**Substitution energy, change in volume per atom and distance to the site's neighbours computed for molybdenum-doped crystals**

For 13 molybdenum-doped crystals we calculated the substitution energy, change in volume per atom and distance to the site's neighbours with HSE06, using the unnamed code, and the results are collected in the table below.

```
crystal  crystal structure                      defect  substitution energy (eV)  change in volume (%)  mean distance to neighbours (Å)
Zr5C3N2               R-3m  Mo-doped, cell of 30 atoms                     3.151                -1.405                             2.30
Nb3Au2              I4/mmm  Mo-doped, cell of 25 atoms                    -0.004                -0.701                             3.00
Ti2N              I4_1/amd  Mo-doped, cell of 30 atoms                     1.574                -0.243                             2.10
NbIr                P4/mmm  Mo-doped, cell of 32 atoms                     0.096                -0.212                             2.75
W2C                  P-31m  Mo-doped, cell of 27 atoms                    -0.237                -0.054                             2.10
ZnS               wurtzite  Mo-doped, cell of 36 atoms                     3.562                 0.494                             2.38
V3Ni                 Pm-3n  Mo-doped, cell of 32 atoms                     0.422                 0.696                             2.71
VRh                 P4/mmm  Mo-doped, cell of 32 atoms                     0.313                 0.791                             2.64
NiSi2             fluorite  Mo-doped, cell of 48 atoms                     1.035                 1.503                             2.43
TaCr2          cubic Laves  Mo-doped, cell of 24 atoms                    -0.670                 1.599                             2.51
TiCr2          cubic Laves  Mo-doped, cell of 24 atoms                    -0.716                 1.725                             2.47
VB2                 P6/mmm  Mo-doped, cell of 24 atoms                     1.633                 1.789                             2.32
CoSi2             fluorite  Mo-doped, cell of 24 atoms                     1.548                 2.678                             2.51
```

Mo-doped CoSi2 stands out with the largest change in volume per atom, 2.678 %, whereas the smallest value, -1.405 %, is found for Mo-doped Zr5C3N2. Across this set, knowing the change in volume per atom of a crystal says little about its substitution energy. The defects here carry no charge, and their energies assume exchange of atoms with the pure elements.